# Minimum direct gap and electron affinity of films that contain oxygen

The following table collects minimum direct gap and electron affinity for 17 films that contain oxygen. These are calculated values, obtained with HSE06@PBE using GPAW. These calculations start from structures that had been relaxed with PBE, not with the method used for the values themselves.

| crystal | crystal structure | film | minimum direct gap (eV) | electron affinity (eV) |
|---|---|---|---|---|
| GeSnO4(001) | I4_1/a | 5.5 Å | 2.844 | 6.354 |
| In2Ge2O7(110) | C2/m | 16.0 Å | 3.359 | 5.600 |
| Cd2As2O7(110) | C2/m | 11.1 Å | 3.745 | 5.137 |
| CdMoSnO6(11-20) | P312 | 5.3 Å | 4.144 | 4.660 |
| InGaZnO4(11-20) | R3m | 5.0 Å | 2.690 | 4.547 |
| MgZn5O6(10-10) | P31m | 9.9 Å | 3.227 | 4.513 |
| SiO2(010) | Cc | 8.8 Å | 3.547 | 4.407 |
| WPbO4(001) | I4_1/a | 12.3 Å | 4.741 | 3.533 |
| Hf2S3O(001) | P2_1 | 13.1 Å | 2.768 | 3.447 |
| Bi2SeO2(101) | I4/mmm | 3.7 Å | 2.652 | 3.286 |
| Al3InO6(100) | – | 12 Å, In at the surface | 4.638 | 3.105 |
| LuTaO4(010) | C2/c | 10.9 Å | 5.666 | 2.894 |
| Mg3ZnO4(100) | I4/mmm | 6.4 Å | 4.520 | 2.306 |
| Na2SO4(001) | Fddd | 15.6 Å | 6.495 | 1.876 |
| HfO2(001) | I4_1/amd | 13.2 Å | 5.550 | 1.758 |
| MgO(001) | rock salt | 4.3 Å | 4.827 | 1.733 |
| KBrO3(11-20) | R3m | 6.0 Å | 6.442 | 1.638 |

Of all the crystals listed, GeSnO4(001) has the largest electron affinity, at 6.354 eV. The smallest electron affinity belongs to KBrO3(11-20), at 1.638 eV. If we compare the electron affinity with the minimum direct gap, we see a general tendency for a larger electron affinity to come with a smaller minimum direct gap. The tendency is not without exceptions. Compare Cd2As2O7(110) with Bi2SeO2(101): the electron affinity of Cd2As2O7(110), 5.137 eV, is larger than the 3.286 eV of Bi2SeO2(101), and yet the minimum direct gap of Cd2As2O7(110), 3.745 eV, is larger than that of Bi2SeO2(101), 2.652 eV.